The calculations used MACE-MPA-0 as implemented in MACE 0.3.16. They were carried out for 10 crystals that contain silicon. The table gives the resulting minimum optical phonon frequency and Debye temperature.

<table>
<tr><th>crystal</th><th>min. optical phonon at Γ (cm⁻¹)</th><th>elastic Debye temperature (K)</th></tr>
<tr><td>Si4GeSn (Cm)</td><td>39</td><td>325.2</td></tr>
<tr><td>TaWSi2 (Pmc2_1)</td><td>49</td><td>351.2</td></tr>
<tr><td>SiGeS4 (P2_1)</td><td>50</td><td>267.4</td></tr>
<tr><td>VIrSi2 (Pmc2_1)</td><td>57</td><td>282.4</td></tr>
<tr><td>Ti3Ta2WSi2 (Pm)</td><td>57</td><td>296.8</td></tr>
<tr><td>HfCoNiSi2 (Cccm)</td><td>72</td><td>441.5</td></tr>
<tr><td>TiCo2PdSi8 (P4/mmm)</td><td>88</td><td>444.2</td></tr>
<tr><td>MgSi2B2 (Pnnm)</td><td>98</td><td>619.9</td></tr>
<tr><td>Si5Sn (Imm2)</td><td>106</td><td>412.9</td></tr>
<tr><td>Ti4Ni3PtSi4 (Pm)</td><td>107</td><td>500.5</td></tr>
</table>

Where the minimum optical phonon frequency is higher, the Debye temperature is mostly higher too. Compare VIrSi2 with TaWSi2. VIrSi2 has the higher minimum optical phonon frequency of the two, 57 cm⁻¹ against 49 cm⁻¹. Its Debye temperature is still lower, 282.4 K against 351.2 K. This pair is an exception. The tendency also fails for SiGeS4 relative to Si4GeSn. Here SiGeS4 is the crystal with the higher minimum optical phonon frequency, 50 cm⁻¹ as opposed to 39 cm⁻¹. Its Debye temperature, however, is lower than that of Si4GeSn, with 267.4 K as opposed to 325.2 K.